### A table of elastic constant C44, refractive index and Young's modulus for crystals of space group Fd-3m

What we had here were 10 crystals of space group Fd-3m, and for each of them we calculated the elastic constant C44, refractive index and Young's modulus with PBE, using VASP.

| crystal | C44 (GPa) | long-wavelength refractive index | Young's modulus (GPa) |
|---|---|---|---|
| CsAlS2 | 23 | 1.961 | 34.43 |
| SnO2 | 24 | 1.667 | 40.42 |
| GeO2 | 49 | 1.554 | 86.23 |
| SiO2 | 81 | 1.441 | 142.77 |
| Ta2Zn2O7 | 64 | 2.449 | 187.47 |
| Sr2Ta2O7 | 110 | 2.226 | 239.26 |
| Sc2Ti2O7 | 76 | 2.569 | 243.08 |
| CO2 | 173 | 1.721 | 332.50 |
| Ge3N4 | 213 | 2.661 | 379.72 |
| Si3N4 | 327 | 2.300 | 581.55 |

There was a rough trend: a higher elastic constant C44 tended to come with a higher Young's modulus. An exception we marked was SiO2. Its elastic constant C44 of 81 GPa was higher than the 64 GPa of Ta2Zn2O7, but its Young's modulus of 142.77 GPa came out lower than the 187.47 GPa of Ta2Zn2O7.

Looking down the Young's modulus column, Si3N4 came out on top with 581.55 GPa, while CsAlS2 was at the other end with 34.43 GPa. Among the 7 crystals that contain oxygen, the average Young's modulus was 181.68 GPa, against 331.90 GPa among all the others.